**Results for point defects in crystals that contain sulfur: maximum shift of a host atom, outward shift of the neighbours and defect formation energy**

For 11 point defects in crystals that contain sulfur, we calculated maximum shift of a host atom, outward shift of the neighbours and defect formation energy with MACE-MPA-0+D3(BJ) as implemented in MACE, and the results are collected below.

\begin{tabular}{lrrrrr}
\hline
crystal & crystal structure & defect & max. shift of a host atom (Å) & mean outward shift of neighbours (Å) & defect formation energy (eV) \\
\hline
CdS & rock salt & S vacancy, cell of 31 atoms & 0.07 & 0.075 & 1.0 \\
Zn2CdHgS4 & Cm & S vacancy (next to 3 Cd and 1 Zn), +1\% biaxial strain in the (10-10) plane, cell of 31 atoms & 0.53 & -0.283 & 2.7 \\
In6Se5S & Cm & Se vacancy (site 3 of 5), cell of 35 atoms & 0.43 & -0.370 & 2.3 \\
AlPS4 & P222 & P vacancy (site 1 of 2), cell of 23 atoms & 0.72 & -0.363 & 3.6 \\
WMoSeS3 & P3m1 & Mo vacancy (next to 6 S), cell of 35 atoms & 0.15 & -0.107 & 5.4 \\
WMoTe2S2 & P3m1 & W-on-Mo antisite, cell of 24 atoms & 0.11 & -0.004 & 0.3 \\
MoS2 & P6\_3/mmc & S vacancy, cell of 23 atoms & 0.10 & -0.012 & 1.6 \\
TiSnS4 & P3m1 & S-on-Sn antisite, cell of 24 atoms & 0.13 & -0.125 & 2.9 \\
PtSnSe2S2 & P3m1 & Sn-on-S antisite (site 1 of 2), cell of 24 atoms & 0.16 & -0.053 & 1.7 \\
CaS & I4/mmm & S vacancy, −1.5\% biaxial strain in the (001) plane, cell of 31 atoms & 0.07 & 0.060 & 0.3 \\
Mo4Se7S & P3m1 & Se-on-Mo antisite (site 1 of 4), cell of 36 atoms & 0.22 & 0.101 & 4.2 \\
\hline
\end{tabular}

As a rule, crystals with a larger outward shift of the neighbours here have a smaller maximum shift of a host atom, though not every pair follows it. Look at the Se-on-Mo antisite in Mo4Se7S and the S vacancy in MoS2 to see that the rule is not strict: the Se-on-Mo antisite in Mo4Se7S has a larger outward shift of the neighbours (0.101 Å against -0.012 Å), but a larger maximum shift of a host atom (0.22 Å against 0.10 Å). A further counterexample: the Sn-on-S antisite in PtSnSe2S2 has a larger outward shift of the neighbours than the S-on-Sn antisite in TiSnS4, -0.053 Å compared with -0.125 Å, and still its maximum shift of a host atom (0.16 Å) is larger than that of the S-on-Sn antisite in TiSnS4 (0.13 Å). At one end of the outward shift of the neighbours range we find the Se-on-Mo antisite in Mo4Se7S with 0.101 Å, and at the other end the Se vacancy in In6Se5S with -0.370 Å. For the Se vacancy in In6Se5S the outward shift of the neighbours is -0.370 Å, for the P vacancy in AlPS4 it is -0.363 Å, which is nearly the same. The maximum shift of a host atom, however, is 0.43 Å for the Se vacancy in In6Se5S and 0.72 Å for the P vacancy in AlPS4. All defects here are neutral. Their energies refer to atoms exchanged with the pure elements.